Band gaps computed for crystals of space group Amm2

Here are 10 crystals of space group Amm2 with their band gaps. The values were calculated with HSE06@PBE, using GPAW. The structures were not relaxed with the same method. That step had been done with PBE beforehand. The mean atomic mass column did not need any calculation, since it comes straight from the chemical formula.

```
crystal     band gap (eV)  mean atomic mass (u)
NaBSe2               0.99                 47.94
RbNa2S3              2.22                 37.94
NbPb2SbO6            2.28                 72.51
WMoTeO9              2.69                 45.95
CsPbCl3              3.08                 89.29
LaNbGe2O6            4.35                 47.31
Ta2NbAsO10           4.90                 49.27
RbLaZrHfO6           5.17                 59.01
SrZrO3               5.31                 45.37
KLaHf2O6             5.57                 63.10
```

In this table the mean atomic mass and the band gap show no clear relation to each other. The band gap is largest for KLaHf2O6 (5.57 eV) and smallest for NaBSe2 (0.99 eV). Averaged over the 7 crystals that contain oxygen, the band gap is 4.32 eV. For the remaining crystals the mean is 2.10 eV.